**Calculated lattice parameters a of crystals of space group P3m1 that contain tin**

Consider the 12 crystals of space group P3m1 that contain tin in the table below, whose lattice parameters a have been obtained from AM05 calculations run in VASP. The mean atomic mass in the table is not a result of the calculations but follows directly from the formula.

| crystal | a (Å) | mean atomic mass (u) |
|---|---|---|
| Sn2PbTe2Se | 4.411 | 129.80 |
| HgSn2Te2Se | 4.332 | 128.70 |
| CdSn2Te2Se | 4.329 | 114.00 |
| GeSnPbC | 3.476 | 102.64 |
| Ge6SnPb | 4.208 | 95.21 |
| Si2Ge5Sn | 4.047 | 67.25 |
| SnC | 3.567 | 65.36 |
| VGeSnC | 3.417 | 63.57 |
| TiGeSnC | 3.383 | 62.80 |
| SnGeSiC | 3.716 | 57.86 |
| Zn3SnO4 | 3.282 | 47.36 |
| SiSnC2 | 3.326 | 42.70 |

The lattice parameter a is largest for Sn2PbTe2Se, at 4.411 Å, and smallest for Zn3SnO4, at 3.282 Å. As a rule, though not without exceptions, a higher mean atomic mass goes together with a larger lattice parameter a in this table.

A case that runs against it is GeSnPbC, whose mean atomic mass of 102.64 u exceeds the 67.25 u of Si2Ge5Sn, while its lattice parameter a of 3.476 Å is smaller than the value for Si2Ge5Sn, 4.047 Å. For the 3 crystals that contain selenium, the lattice parameter a averages 4.357 Å, whereas the remaining crystals have a mean of 3.602 Å.